Calculations with PBE, performed in CP2K 2026.2, provide the density and effective electron mass of the 12 crystals of space group Cmm2 tabulated below.

| crystal | density (g/cm³) | electron mass (mₑ) |
|---|---|---|
| Zn3CdTe2S2 | 4.95 | 0.09 |
| Al2In2SbP3 | 4.01 | 0.11 |
| SiGeSn2O8 | 5.98 | 0.19 |
| NbAu3Se2S2 | 6.84 | 0.22 |
| Si2GeSnO8 | 5.40 | 0.27 |
| HfSiGeSnO8 | 6.76 | 0.31 |
| HfSi2GeO8 | 6.26 | 0.38 |
| ZrSi2GeO8 | 4.92 | 0.40 |
| Hf2SiGeO8 | 7.59 | 0.53 |
| Zr2SiGeO8 | 5.20 | 0.76 |
| CrWO6 | 5.09 | 1.10 |
| Li3NbTe2S2 | 2.81 | 1.34 |

Within this set, the density shows no evident dependence on the effective electron mass. The highest density in the table belongs to Hf2SiGeO8 (7.59 g/cm³), whereas the lowest density is found for Li3NbTe2S2 (2.81 g/cm³). The 3 crystals that contain hafnium have a mean density of 6.87 g/cm³, compared with 5.02 g/cm³ for the remaining ones.